This table covers 8 films with (010) faces. It shows minimum direct gap and ionisation energy. Each value is a PBE result from GPAW. The structures were relaxed beforehand with PBEsol, a different method.

| crystal | crystal structure | film | minimum direct gap (eV) | ionisation energy (eV) |
|---|---|---|---|---|
| CdBiBrO2(010) | P2_1/m | 4.2 Å | 3.075 | 6.6 |
| Nb2O5(010) | Pmmn | 12.9 Å | 2.079 | 5.8 |
| TiSnO4(010) | Cmmm | 10.0 Å | 1.675 | 7.1 |
| Al2GaInS6(010) | Cm | 3.7 Å | 1.522 | 5.3 |
| In4SbAsP2(010) | Cm | 8.6 Å | 1.131 | 4.9 |
| AlIn5As6(010) | Cm | 12.8 Å | 0.843 | 4.8 |
| AlIn2SbAs2(010) | Imm2 | 8.7 Å | 0.753 | 4.7 |
| GaInAsP(010) | Pm | 6.1 Å | 0.642 | 5.1 |

Crystals with a higher ionisation energy mostly have a larger minimum direct gap as well. The trend is not strict. GaInAsP(010) goes against this. Its ionisation energy is higher than that of AlIn5As6(010), 5.1 eV against 4.8 eV. Yet its minimum direct gap is smaller: 0.642 eV against 0.843 eV. Compare the two ends. CdBiBrO2(010) shows the largest minimum direct gap, 3.075 eV. GaInAsP(010) shows the smallest minimum direct gap, 0.642 eV. The 5 crystals that contain indium have a mean minimum direct gap of 0.978 eV. The others average 2.276 eV.